# Calculated density, density of states near the Fermi level and volume per atom of crystals of space group P4/nmm

Listed in the table are the density, density of states near the Fermi level and volume per atom of 13 crystals of space group P4/nmm, computed with PBEsol using the Quantum ESPRESSO 7.5 code.

```
crystal,density (g/cm³),DOS within 0.2 eV of the Fermi level (states/eV per atom),volume per atom (Å³)
ZrAg,8.529,0.560,19.382
La2BiN,7.781,0.142,26.718
NbCrN,8.078,0.378,10.889
ZrTaC2,10.460,0.235,11.755
CuW,14.909,0.532,13.777
NaInSi,3.795,0.162,24.198
TiWN,11.614,0.797,11.711
RuWN,14.574,0.677,11.353
MgGaN,4.789,0.085,12.486
AlCu,5.698,0.246,13.190
TiAlN2,4.830,0.192,8.842
LaIr2Si2,11.136,0.597,17.283
NaFeAs,4.964,0.510,17.146
```

The density of states near the Fermi level follows the density fairly well here. In most pairs of crystals, the one with the higher density also has the higher density of states near the Fermi level. Look at ZrTaC2 and NaFeAs to see that the rule is not strict: ZrTaC2 has a higher density (10.460 g/cm³ against 4.964 g/cm³), but a lower density of states near the Fermi level (0.235 states/eV per atom against 0.510 states/eV per atom). The density is highest for CuW (14.909 g/cm³) and lowest for NaInSi (3.795 g/cm³).